For 12 films that contain germanium, density of states near the Fermi level and work function were computed with r2SCAN+SOC, using the unnamed plane-wave code, and are collected below. The geometries used here come from an earlier relaxation with r2SCAN.

```
crystal          crystal structure    film  DOS within 0.2 eV of the Fermi level (states/eV per atom)  work function (eV)
ThGe2(110)                I4_1/amd   7.1 Å                                                      0.444                3.83
Cu2GeTe3(010)                 Imm2   6.3 Å                                                      0.246                4.77
W2MoSi4Ge2(100)               Fmm2   4.6 Å                                                      0.532                4.71
BaMg2Ge2(100)               I4/mmm   4.6 Å                                                      0.301                2.63
W2MoSi5Ge(010)                  Cm   9.1 Å                                                      0.459                4.29
YPt2Ge2(110)                P4/nmm   8.4 Å                                                      0.351                4.30
Zr2TaGe2(100)               P4/mbm  10.4 Å                                                      0.745                3.79
V2Ru3Ge2(11-20)                R3m  10.4 Å                                                      0.481                4.54
Sc5GeTe4(110)                 I4/m  12.9 Å                                                      0.638                3.25
BaIrGe(100)                 P4/nmm  10.5 Å                                                      0.552                2.50
Ti2SiGe(010)                  C2/m   3.6 Å                                                      1.183                3.85
BaMgAgGe2(100)               I-4m2   9.0 Å                                                      0.406                3.34
```

Of all entries, Ti2SiGe(010) comes out with the highest density of states near the Fermi level (1.183 states/eV per atom) and Cu2GeTe3(010) with the lowest density of states near the Fermi level (0.246 states/eV per atom). Across these crystals, density of states near the Fermi level and work function do not follow each other in any evident way. The 3 crystals that contain silicon have a mean density of states near the Fermi level of 0.725 states/eV per atom, against 0.463 states/eV per atom for the rest.